### Zinc-doped crystals: distance to the site's neighbours and change in volume per atom

We have now calculated the distance to the site's neighbours and change in volume per atom for 10 zinc-doped crystals, using r2SCAN in the unnamed code, and the results are collected in the table.

| crystal | crystal structure | defect | mean distance to neighbours (Å) | change in volume (%) |
|---|---|---|---|---|
| Al5In3N8 | Pm | Zn-doped, cell of 32 atoms | 2.03 | -1.651 |
| Ru | hcp | Zn-doped, cell of 36 atoms | 2.70 | 0.080 |
| Al3Co | P4/mmm | Zn-doped, cell of 32 atoms | 2.61 | 1.130 |
| Al3Cu2 | P-3m1 | Zn-doped, +1.6% biaxial strain in the (0001) plane, cell of 45 atoms | 2.74 | -0.225 |
| Pt2Ge | P31m | Zn-doped, cell of 54 atoms | 2.60 | -0.418 |
| YAlO3 | R32 | Zn-doped, cell of 40 atoms | 2.20 | 1.643 |
| TaC | rock salt | Zn-doped, cell of 54 atoms | 2.25 | -0.039 |
| Ga3InAs4 | Amm2 | Zn-doped, cell of 32 atoms | 2.43 | -1.783 |
| Sc3InN | Pm-3m | Zn-doped, cell of 35 atoms | 3.11 | -0.694 |
| Mg2TaPt3 | P4/mmm | Zn-doped, cell of 24 atoms | 2.78 | -0.828 |

The distance to the site's neighbours is largest for Zn-doped Sc3InN and smallest for Zn-doped Al5In3N8, with values of 3.11 Å and 2.03 Å. Put side by side, the change in volume per atom and distance to the site's neighbours values show no clear pattern.